# Crystals that contain indium: computed formation energy, band gap and mean nearest-neighbour distance

We calculated the formation energy, band gap and mean nearest-neighbour distance of 10 crystals that contain indium. The method was WC, and the program was Quantum ESPRESSO. The results are in the table. Unlike the other columns, the mean atomic mass was not computed. It was derived from the formula.

| crystal | formation energy (eV/atom) | band gap (eV) | mean atomic mass (u) | mean nearest-neighbour distance (Å) |
|---|---|---|---|---|
| Ga2InSbAs2 (P3m1) | -0.14 | 0.00 | 87.64 | 2.543 |
| NaIn2 (P6/mmm) | -0.13 | 0.00 | 84.21 | 3.089 |
| ScInAg2 (Heusler) | -0.37 | 0.00 | 93.88 | 2.895 |
| Li2InPd (F-43m) | -0.50 | 0.00 | 58.78 | 2.737 |
| In2Ni2Au (P3m1) | -0.16 | 0.00 | 108.80 | 2.564 |
| GaIn2 (fluorite) | 0.05 | 0.00 | 99.79 | 2.905 |
| Li2InPt (F-43m) | -0.57 | 0.00 | 80.95 | 2.729 |
| GaInAsP (Pmm2) | -0.25 | 0.19 | 72.61 | 2.450 |
| Sc2AlInN4 (Cmmm) | -1.24 | 0.87 | 35.97 | 2.166 |
| Ga3InP4 (P-43m) | -0.33 | 1.10 | 55.99 | 2.393 |

Of all the crystals, NaIn2 reached the largest mean nearest-neighbour distance: 3.089 Å. Sc2AlInN4 had the smallest mean nearest-neighbour distance: 2.166 Å. We saw a tendency in the table. Where the band gap was larger, the mean nearest-neighbour distance was mostly smaller. An exception appeared with Ga3InP4. Its band gap of 1.10 eV exceeded the 0.87 eV of Sc2AlInN4. Its mean nearest-neighbour distance of 2.393 Å was nonetheless larger than that of Sc2AlInN4, which was 2.166 Å.